For 11 crystals of three elements, the table lists effective electron mass and formation energy as calculated at the LDA level in CP2K 2026.2.

```
crystal    structure  electron mass (mₑ)  formation energy (eV/atom)
Sc2BN3          P3m1               1.161                     -1.2795
LaYI6             R3               1.223                     -1.8746
ScInN2           R3m               0.212                     -1.0983
Ga4As3P         Pmm2               0.044                     -0.3474
Zn2TeSe        I-42d               0.085                     -0.5430
Al3Ga4As7        R3m               0.057                     -0.4008
Mg5ZnSe6        C2/m               0.274                     -1.0695
Al4GaAs5         R3m               0.100                     -0.4656
Si14GeSn       P-4m2               0.265                      0.0402
ZrNCl           R-3m               0.852                     -2.2468
Y2In5N7         R-3m               0.133                     -0.6455
```

Where the formation energy is higher, the effective electron mass tends to be smaller. Si14GeSn goes against this. Its formation energy is higher than that of Zn2TeSe (0.0402 eV/atom against -0.5430 eV/atom), yet its effective electron mass is larger (0.265 mₑ against 0.085 mₑ). I find a mean formation energy of -0.4046 eV/atom for the 3 crystals that contain arsenic and of -1.0896 eV/atom for the remainder.